The table contains 7 crystals of space group P-6m2. For each crystal it shows the volume per atom, density and density of states near the Fermi level, calculated with vdW-DF-C09 in SIESTA 5.4.2.

<table>
<tr><th>crystal</th><th>volume per atom (Å³)</th><th>density (g/cm³)</th><th>DOS within 0.2 eV of the Fermi level (states/eV per atom)</th></tr>
<tr><td>Al2CuAg</td><td>15.0</td><td>6.2</td><td>0.256</td></tr>
<tr><td>NbWS4</td><td>18.0</td><td>6.2</td><td>0.430</td></tr>
<tr><td>TiNbN2</td><td>10.2</td><td>6.9</td><td>0.616</td></tr>
<tr><td>NbCoSe4</td><td>19.5</td><td>6.6</td><td>0.781</td></tr>
<tr><td>TiWTe2Se2</td><td>22.8</td><td>7.8</td><td>0.467</td></tr>
<tr><td>Fe3Ni3Sn2</td><td>13.0</td><td>9.3</td><td>0.871</td></tr>
<tr><td>Cr3Fe3Sn2</td><td>13.8</td><td>8.4</td><td>0.742</td></tr>
</table>

In general, the density of states near the Fermi level is higher where the density is higher, although there are exceptions. Compare TiWTe2Se2 and NbCoSe4. TiWTe2Se2 has the higher density, 7.8 g/cm³ against 6.6 g/cm³. Its density of states near the Fermi level, however, is lower: 0.467 states/eV per atom against 0.781 states/eV per atom.